Calculated outward shift of the neighbours and maximum shift of a host atom of point defects in crystals that contain aluminium

The following table gives the outward shift of the neighbours and maximum shift of a host atom of 15 point defects in crystals that contain aluminium. Every value in it was calculated with MACE-MPA-0 in MACE 0.3.16.

```
crystal	crystal structure	defect	mean outward shift of neighbours (Å)	max. shift of a host atom (Å)
Al3As2P	Imm2	Al vacancy (next to 3 As and 1 P), cell of 29 atoms	-0.29	0.5
Al2In4Sb5P	P3m1	Al-on-In antisite (site 1 of 4), cell of 36 atoms	-0.14	0.1
Zn2Al3InO8	Cm	O vacancy (site 8 of 8), cell of 27 atoms	-0.13	0.3
AlGa3In2As6	Pm	Al-on-In antisite (site 1 of 2), cell of 24 atoms	-0.13	0.2
ScAl3O6	Cm	O vacancy (next to 3 Al and 1 Sc), cell of 29 atoms	-0.09	0.5
Al2GaP3	Cm	Ga-on-Al antisite (site 3 of 4), cell of 24 atoms	0.00	0.0
Ti2AlPt2As	Pmn2_1	As-on-Al antisite, cell of 24 atoms	0.01	0.1
NbAl3	I4/mmm	Al-on-Nb antisite, cell of 36 atoms	0.01	0.0
ScAlIn2N4	R-3m	In-on-Sc antisite, cell of 32 atoms	0.04	0.0
ScAl2InN4	P3m1	Sc vacancy, cell of 31 atoms	0.10	0.2
Al5Co2Ni3	Cmmm	Al-on-Ni antisite (site 1 of 2), cell of 40 atoms	0.11	0.1
AlIn5P6	P-4m2	In-on-P antisite (site 3 of 3), cell of 24 atoms	0.19	0.2
Al2B3N5	C2	B vacancy (site 2 of 2), cell of 29 atoms	0.21	0.2
La2AlFeO6	R-3	La vacancy, cell of 39 atoms	0.24	0.2
AlGaPN	Pmm2	Al vacancy, cell of 31 atoms	0.39	0.6
```

The outward shift of the neighbours ranges from -0.29 Å for the Al vacancy in Al3As2P up to 0.39 Å for the Al vacancy in AlGaPN. I can make out no clear relation between maximum shift of a host atom and outward shift of the neighbours in this table. The 3 crystals that contain arsenic have a mean outward shift of the neighbours of -0.14 Å, the others one of 0.08 Å.